The following table gives longitudinal speed of sound and bulk modulus for each of 11 crystals that contain niobium, as calculated at the SevenNet-0 level in SevenNet.

| crystal | longitudinal speed of sound (km/s) | bulk modulus (GPa) |
|---|---|---|
| NbNiSi (P4_222) | 5.94 | 189.79 |
| Nb3VC4 (Pm-3m) | 8.23 | 320.60 |
| NbV5Ni2 (P-4m2) | 5.83 | 176.73 |
| Ta2NbMoO8 (P-1) | 6.10 | 199.42 |
| CaNbO3 (cubic perovskite) | 7.49 | 178.59 |
| Hf3NbO8 (Amm2) | 4.90 | 164.20 |
| HfNbCl6 (Fm-3m) | 4.15 | 36.09 |
| TaNb3O8 (Cmmm) | 6.76 | 217.72 |
| ScNb2VB4 (P1) | 7.19 | 203.75 |
| NbN (wurtzite) | 6.22 | 202.60 |
| TaNbAsP (Pm) | 5.22 | 170.95 |

- The longitudinal speed of sound and the bulk modulus tend to rise together: a higher longitudinal speed of sound usually comes with a higher bulk modulus.
- Not every pair follows the rule. For CaNbO3 the longitudinal speed of sound is 7.49 km/s and for NbN it is 6.22 km/s, yet the bulk modulus of CaNbO3 (178.59 GPa) is lower than that of NbN (202.60 GPa).
- Of all entries, HfNbCl6 shows the lowest longitudinal speed of sound, 4.15 km/s, and Nb3VC4 the highest, 8.23 km/s.